We calculated minimum direct gaps for 8 crystals that contain tin with PBE, running Quantum ESPRESSO. The values follow. The mean atomic masses are fixed by the formulas and were not calculated.

| crystal | minimum direct gap (eV) | mean atomic mass (u) |
|---|---|---|
| Mg4ZrSi2SnN8 (P1) | 2.680 | 29.71 |
| Si2SnO6 (C2) | 3.403 | 30.10 |
| K2Si2Sn2O7 (P-3m1) | 3.183 | 37.21 |
| Si7Sn (P-43m) | 0.209 | 39.41 |
| Ba3Ti2SnO9 (Pmm2) | 2.488 | 51.36 |
| GaInSn2O6 (R3) | 1.504 | 51.80 |
| Rb2SnBr6 (Fm-3m) | 1.277 | 85.45 |
| Au2SnS3 (Cc) | 1.238 | 101.47 |

Broadly, mean atomic mass falls as minimum direct gap rises. The tendency fails for GaInSn2O6 and Si7Sn: minimum direct gap 1.504 eV against 0.209 eV, mean atomic mass 51.80 u against 39.41 u. The crystal with the larger minimum direct gap, GaInSn2O6, has the higher mean atomic mass. Mean minimum direct gap: 2.644 eV for the 4 crystals that contain oxygen, 1.351 eV for the others.